### Results for crystals that contain sulfur: band gap, effective electron mass, effective hole mass and density

Each of the 13 crystals that contain sulfur below was calculated with r2SCAN in VASP, and the table gives the resulting band gap, effective electron mass, effective hole mass and density.

| crystal | structure | band gap (eV) | electron mass (mₑ) | hole mass (mₑ) | density (g/cm³) |
|---|---|---|---|---|---|
| CaSO4 | I4_1/a | 6.86 | 1.227 | 4.6 | 3.31 |
| KNaH2S2 | Pm | 3.67 | 0.396 | 1.0 | 1.74 |
| Ca3SiS | Imma | 0.87 | 0.688 | 0.8 | 2.10 |
| Be8S7O | Imm2 | 3.21 | 0.621 | 0.8 | 2.32 |
| Mg3CdSe2S2 | Pm | 2.60 | 0.226 | 0.7 | 3.38 |
| MgZn2CdS4 | I-42m | 2.62 | 0.213 | 0.5 | 3.79 |
| ZnCd5SeS5 | Cm | 1.52 | 0.150 | 0.4 | 4.81 |
| ZrTiS4 | Pmmn | 0.83 | 1.216 | 0.4 | 3.16 |
| BeIn2P2S | P-6m2 | 0.47 | 0.384 | 0.4 | 4.05 |
| Zn3Be2TeS4 | R3m | 1.89 | 0.237 | 0.4 | 4.08 |
| Zn2BeHg3S6 | Cm | 0.91 | 0.129 | 0.4 | 5.95 |
| Zn4Te2SeS | P-42m | 1.45 | 0.143 | 0.3 | 5.28 |
| GeBi2Te2S2 | Cm | 0.37 | 0.167 | 0.2 | 6.07 |

Of the crystals in the table, CaSO4 has the largest effective electron mass, 1.227 mₑ, and Zn2BeHg3S6 the smallest, 0.129 mₑ. Crystals with a larger effective electron mass mostly have a lower density, though not in every case. CaSO4 and KNaH2S2 go the other way. Although the effective electron mass of CaSO4 is larger (1.227 mₑ versus 0.396 mₑ), its density of 3.31 g/cm³ is higher than the 1.74 g/cm³ found for KNaH2S2. Split by whether they contain zinc, the crystals give mean effective electron masses of 0.174 mₑ (the 5 that do) and 0.616 mₑ (the rest).